## Crystals of space group Amm2: volume per atom, formation energy and density

Using the unnamed code, the volume per atom, formation energy and density were calculated at the r2SCAN level for 6 crystals of space group Amm2, and the values are summarised in the following table. It should be borne in mind that the mean atomic mass is determined by the formula and not by the calculations.

| crystal | volume per atom (Å³) | mean atomic mass (u) | formation energy (eV/atom) | density (g/cm³) |
|---|---|---|---|---|
| TaNbN2 | 10.628 | 75 | −1.2838 | 11.8 |
| Nb2WCN2 | 10.740 | 68 | −0.8821 | 10.6 |
| Nb2VCN2 | 10.306 | 46 | −0.9404 | 7.4 |
| TiNb2CN2 | 10.736 | 46 | −1.0151 | 7.1 |
| Sr2CaV2O7 | 11.979 | 36 | −3.0191 | 5.0 |
| SrCa5V4O14 | 11.504 | 30 | −3.0165 | 4.3 |

A higher density is, on the whole, accompanied by a higher mean atomic mass. The density equals the mean atomic mass divided by the volume per atom. With the mass in u and the volume in Å³, multiplying by 1.6605 gives the density in g/cm³.